Surface energy, ionisation energy and band gap computed for films with (001) faces that contain oxygen

Calculated surface energy, ionisation energy and band gap of 12 films with (001) faces that contain oxygen (PBEsol, Quantum ESPRESSO).

```
crystal         crystal structure    film  surface energy (J/m²)  ionisation energy (eV)  band gap (eV)
ZrTiO4(001)                  P2_1  15.3 Å                    2.5                    3.90            2.4
Mg4ZnO5(001)                 Immm  14.9 Å                    2.3                    4.66            1.9
Zr2N2O(001)                  Pnma  16.8 Å                    2.2                    4.89            0.8
BeO(001)                 P4_2/mnm   4.0 Å                    2.0                    6.75            4.8
TiGeO4(001)               P-42_1m  17.6 Å                    2.0                    5.75            1.5
HfTiO4(001)                  C2/m  21.6 Å                    1.5                    6.22            2.7
LiInSi2O6(001)               C2/c   5.1 Å                    1.3                    6.06            1.3
HfGeO4(001)                  P2/c   9.9 Å                    1.2                    5.76            2.6
ZnWO4(001)                   P2/c   9.9 Å                    1.1                    7.80            2.9
CaTiO3(001)                  Pnma   5.3 Å                    1.0                    6.07            3.1
AlHO2(001)                   Pa-3   9.5 Å                    0.9                    6.99            4.2
ZnSnO3(001)                  C2/m  11.8 Å                    0.7                    7.78            1.6
```

On the whole, the surface energy is lower where the ionisation energy is higher. The trend does not hold for BeO(001) and HfGeO4(001). BeO(001) has the higher ionisation energy, 6.75 eV against 5.76 eV, but its surface energy is higher, 2.0 J/m² against 1.2 J/m². Another exception: ZnWO4(001) exceeds AlHO2(001) in ionisation energy (7.80 eV against 6.99 eV), while its surface energy of 1.1 J/m² is higher than the 0.9 J/m² of AlHO2(001).